# Band gaps of crystals that contain mercury

We used Quantum ESPRESSO 7.5 with r2SCAN to calculate the band gaps of 6 crystals that contain mercury. The table shows what came out. Before these calculations, the crystal structures had been relaxed with PBE+D3(BJ). Only the mean atomic mass is not a calculated result here. It follows from the formula alone.

```
crystal       structure  mean atomic mass (u)  band gap (eV)
HgO                Pnma                 108.3           1.33
HgO                Imm2                 108.3           0.31
CdHgBr2Cl2           Pm                  90.6           2.12
HgBr           I4_1/amd                 140.2           0.00
HgO              P3_221                 108.3           1.40
HgO         zinc blende                 108.3           0.00
```

When we compare the mean atomic mass with the band gap, we see that a higher mean atomic mass usually comes with a smaller band gap.